**Table of density and mean nearest-neighbour distance for crystals of space group Cmmm**

The table lists density and mean nearest-neighbour distance for 19 crystals of space group Cmmm, calculated with PET-OMat-S in UPET 0.3.1. The mean atomic mass is not calculated but follows from the formula.

```
crystal,density (g/cm³),mean atomic mass (u),mean nearest-neighbour distance (Å)
Al3Pt2Ru,11.16,95,2.6284
MnWMoB2,11.19,71,2.1408
RhIrO4,9.19,60,1.9680
GaIn,6.57,92,3.0465
Fe3Cu,8.21,58,2.4737
ZrHfO4,7.17,56,2.1006
HfSnO4,7.88,60,2.0923
NbInO4,5.82,45,2.0349
HfSiO4,7.24,45,1.8606
TiNbO4,4.93,34,2.0037
YSc3InN5,5.40,41,2.2694
MgCd3Te4,6.38,109,3.0375
RhRu,11.80,102,2.6658
ScNbO4,4.54,34,2.0246
Na3BiO4,5.22,43,2.2533
Ta8N5,15.25,117,2.1801
Nb8C5N,7.63,58,2.1864
In2Ag9Au,10.39,116,2.9479
HfGeO4,7.74,53,1.9584
```

The density ranges from 4.54 g/cm³ for ScNbO4 to 15.25 g/cm³ for Ta8N5. Crystals with a higher mean atomic mass mostly have a higher density. MgCd3Te4 is an exception: its mean atomic mass is higher than that of Fe3Cu (109 u against 58 u), yet its density is lower (6.38 g/cm³ against 8.21 g/cm³). Although its atoms are heavier, MgCd3Te4 is the less dense of the two. Its volume per atom, 28.389 Å³ against 11.688 Å³ for Fe3Cu, accounts for this. Averaged over the 4 crystals that contain niobium, the density is 5.73 g/cm³. Over the others it is 8.72 g/cm³.